The table below holds calculated values of net spin moment per atom and Fermi velocity for 10 crystals of space group P3m1. All of them come from rev-vdW-DF2 runs in VASP.

| crystal | net moment per atom (μB) | mean Fermi velocity (×10⁵ m/s) |
|---|---|---|
| Fe2PBr | 0.01 | 0.79 |
| Mn2PBr | 0.04 | 1.75 |
| Mn2PCl | 0.06 | 1.57 |
| VPbAsN | 0.26 | 5.42 |
| Co2PBr | 0.34 | 2.49 |
| VBiCl | 0.39 | 1.81 |
| CrAsBr | 0.68 | 1.92 |
| CrSeS | 0.71 | 3.28 |
| CrTeSe | 0.78 | 4.31 |
| CrSbCl | 1.19 | 2.54 |

The net spin moment per atom ranges from 0.01 μB for Fe2PBr to 1.19 μB for CrSbCl. The table shows a tendency for the net spin moment per atom to increase with the Fermi velocity. VPbAsN breaks the pattern relative to CrAsBr. Its Fermi velocity is higher (5.42 ×10⁵ m/s against 1.92 ×10⁵ m/s), and still its net spin moment per atom is smaller (0.26 μB against 0.68 μB). Crystals that contain chromium (4 of them) reach a mean net spin moment per atom of 0.84 μB, against 0.18 μB for the rest.